This table gives calculated density of states near the Fermi level and mean nearest-neighbour distance for 9 films that contain nitrogen. The method is PBEsol, and the calculations were done in Quantum ESPRESSO.

```
crystal	crystal structure	film	DOS within 0.2 eV of the Fermi level (states/eV per atom)	mean nearest-neighbour distance (Å)
ZrHfCN(010)	P2_1/m	8.1 Å	0.260	2.1826
Hf2CN(110)	P4/mmm	4.6 Å	0.324	2.1927
Zr2Ti2NbN5(010)	Immm	6.6 Å	0.370	2.1127
Hf4CN2(100)	I-4m2	4.5 Å	0.391	2.2114
Zr2Ti2CrN5(010)	Immm	6.5 Å	0.401	2.1102
ZrTi2CN2(11-20)	P3m1	6.2 Å	0.464	2.0178
ZrHfN2(11-20)	P-6m2	6.3 Å	0.584	2.1260
TiMo3N2(010)	Imm2	8.4 Å	0.621	2.0457
Ti2N(110)	I4_1/amd	5.8 Å	0.991	1.9687
```

Ti2N(110) has the highest density of states near the Fermi level in the table, 0.991 states/eV per atom. The lowest density of states near the Fermi level belongs to ZrHfCN(010), at 0.260 states/eV per atom. The mean nearest-neighbour distance mostly runs against the density of states near the Fermi level. A higher density of states near the Fermi level usually comes with a smaller mean nearest-neighbour distance. Hf4CN2(100) and ZrHfCN(010) go against this. Although Hf4CN2(100) has the higher density of states near the Fermi level of the two (0.391 states/eV per atom and 0.260 states/eV per atom), its mean nearest-neighbour distance of 2.2114 Å is larger than the 2.1826 Å of ZrHfCN(010).